**Calculated linear thermal expansion coefficient at 300 K, band gap and entropy at 298 K for crystals of space group P4/mmm that contain selenium**

What follows is a table of 9 crystals of space group P4/mmm that contain selenium, each given with its linear thermal expansion coefficient at 300 K, band gap and entropy at 298 K. None of these figures was measured: they come from calculations with PBEsol, carried out in Quantum ESPRESSO.

<table>
<tr><th>crystal</th><th>linear thermal expansion at 300 K (×10⁻⁶/K)</th><th>band gap (eV)</th><th>entropy at 298 K (J/(K·mol of atoms))</th></tr>
<tr><td>Li4SeS</td><td>23.0</td><td>2.801</td><td>22.47</td></tr>
<tr><td>Sr2SeS</td><td>14.3</td><td>2.144</td><td>37.47</td></tr>
<tr><td>Mg2SeS</td><td>16.9</td><td>2.122</td><td>29.62</td></tr>
<tr><td>Sr2TeSe</td><td>16.1</td><td>1.697</td><td>44.03</td></tr>
<tr><td>CaPbSe2</td><td>16.3</td><td>0.530</td><td>43.14</td></tr>
<tr><td>LaYSe2</td><td>12.4</td><td>0.000</td><td>39.27</td></tr>
<tr><td>Sc2SeS</td><td>14.3</td><td>0.000</td><td>30.82</td></tr>
<tr><td>La2SeS</td><td>10.5</td><td>0.000</td><td>36.59</td></tr>
<tr><td>Y2SeS</td><td>12.4</td><td>0.000</td><td>33.85</td></tr>
</table>

Read row by row, the table suggests that the linear thermal expansion coefficient at 300 K mostly follows the band gap upward. The trend fails for Sr2SeS against CaPbSe2: Sr2SeS leads in band gap (2.144 eV against 0.530 eV), but its linear thermal expansion coefficient at 300 K is smaller (14.3 ×10⁻⁶/K against 16.3 ×10⁻⁶/K).